Computed Drude plasma energy, product of resistivity and mean free path and volume per atom for crystals with the hcp structure

Calculated values of the Drude plasma energy, product of resistivity and mean free path and volume per atom are reported for 11 crystals with the hcp structure. Quantum ESPRESSO 7.5 was used throughout, with PBE as the method.

| crystal | Drude plasma energy (eV) | resistivity × mean free path (×10⁻¹⁶ Ω m²) | volume per atom (Å³) |
|---|---|---|---|
| Ag | 8.9 | 8.6 | 17.9 |
| Sn | 9.8 | 7.2 | 27.8 |
| Os | 8.3 | 5.6 | 14.3 |
| Y | 3.9 | 10.4 | 32.8 |
| Zr | 3.9 | 13.8 | 23.4 |
| Ru | 8.7 | 4.7 | 13.7 |
| Tc | 8.1 | 4.9 | 14.4 |
| Co | 6.4 | 6.2 | 10.9 |
| Be | 5.6 | 19.6 | 7.9 |
| Hf | 4.1 | 13.8 | 22.6 |
| Ti | 3.8 | 11.8 | 17.4 |

Among the crystals considered, Y has the largest volume per atom, at 32.8 Å³, while the smallest volume per atom, 7.9 Å³, is obtained for Be. When the product of resistivity and mean free path is compared with the volume per atom, no clear pattern emerges.

Measured volumes are, as a rule, slightly smaller than those calculated with PBE. The calculated densities are accordingly somewhat too low.